### Worked example: the maximum zone-centre phonon frequency without LO shift, density and volume per atom of crystals of space group P3m1

Here we look at 13 crystals of space group P3m1. Their maximum zone-centre phonon frequency without LO shift, density and volume per atom, as listed below, are results of calculations with GFN1-xTB, performed in tblite. The mean atomic mass given in the table is not a result of the calculations. It follows directly from the chemical formula.

| crystal | mean atomic mass (u) | max. phonon at Γ, no LO shift (cm⁻¹) | density (g/cm³) | volume per atom (Å³) |
|---|---|---|---|---|
| Ga2In3BN6 | 48.2 | 972 | 5.856 | 13.676 |
| Si5GeC6 | 23.8 | 771 | 3.448 | 11.443 |
| GeSiC2 | 31.2 | 714 | 4.388 | 11.800 |
| Si4Ge2PbC3 | 50.1 | 666 | 5.177 | 16.064 |
| Si2Ge3C | 47.7 | 522 | 3.975 | 19.915 |
| Si6GePb | 56.0 | 446 | 3.816 | 24.386 |
| AlIn3As3P | 78.4 | 401 | 5.086 | 25.596 |
| Nb2Mo2SeS7 | 56.8 | 396 | 5.478 | 17.206 |
| Al3In3AsP5 | 54.6 | 391 | 3.801 | 23.851 |
| ZrWSe3S | 90.7 | 372 | 7.244 | 20.785 |
| Ga2In2SbP3 | 73.0 | 361 | 4.746 | 25.530 |
| SiGe5 | 65.2 | 317 | 4.523 | 23.939 |
| Ga5InAs6 | 76.1 | 257 | 5.224 | 24.183 |

Of the crystals in the table, AlIn3As3P has the largest volume per atom, 25.596 Å³, and Si5GeC6 has the smallest, 11.443 Å³. The table suggests a connection between mean atomic mass and volume per atom. Crystals with a higher mean atomic mass usually show a larger volume per atom as well. The tendency does not hold for every pair. Compare ZrWSe3S and Si6GePb: ZrWSe3S has the higher mean atomic mass (90.7 u against 56.0 u), while its volume per atom is smaller (20.785 Å³ against 24.386 Å³). It is useful to divide the table into two groups. For the 4 crystals that contain carbon, the mean volume per atom is 14.806 Å³. For the other crystals it is 22.128 Å³. A word of caution is in order. Calculations like these do not reveal whether all of these crystals can be made, and some are known only on paper.